Calculated net spin moment per atom, degree of spin polarisation near the Fermi level and density of states near the Fermi level of crystals that contain nickel

Here we compare 12 crystals that contain nickel by their net spin moment per atom, degree of spin polarisation near the Fermi level and density of states near the Fermi level. The values are not measured but calculated, with SCAN in VASP 6.6.1. The calculations use structures that had previously been relaxed with r2SCAN. The mean atomic mass follows from the formula of each crystal and is not among the calculated results.

| crystal | structure | mean atomic mass (u) | net moment per atom (μB) | degree of spin polarisation (%) | DOS within 0.2 eV of the Fermi level (states/eV per atom) |
|---|---|---|---|---|---|
| CaNiO2 | P4/mmm | 32.69 | 0.126 | 57.63 | 0.5 |
| V2CoNi2Si4 | P3m1 | 43.39 | 0.162 | 50.12 | 0.4 |
| CoNiS2 | R-3m | 45.44 | 0.207 | 67.52 | 0.6 |
| Fe3Co2Ni | P4/mmm | 57.35 | 2.234 | 66.67 | 0.8 |
| CoNi3 | P6_3/mmc | 58.75 | 1.022 | 78.74 | 1.2 |
| NiBiO3 | Imma | 63.13 | 0.199 | 90.62 | 0.2 |
| Co6NiPd | Pmm2 | 64.84 | 1.492 | 63.82 | 0.8 |
| Al3CoNiPt | Amm2 | 65.61 | 0.256 | 10.38 | 0.2 |
| CoNiSe2 | R-3m | 68.89 | 0.199 | 68.75 | 0.6 |
| Co6NiPt | Pmm2 | 75.92 | 1.496 | 60.64 | 0.8 |
| LuNi5 | P6/mmm | 78.07 | 0.326 | 52.11 | 0.7 |
| Ni3Pt | Cu3Au type | 92.79 | 0.728 | 73.07 | 1.2 |

Crystals with a higher density of states near the Fermi level mostly have a larger net spin moment per atom as well. An exception is CaNiO2: its density of states near the Fermi level is higher than that of NiBiO3 (0.5 states/eV per atom against 0.2 states/eV per atom), yet its net spin moment per atom is smaller (0.126 μB against 0.199 μB). No crystal in the table exceeds Fe3Co2Ni in net spin moment per atom, which reaches 2.234 μB there, and none falls below CaNiO2, at 0.126 μB.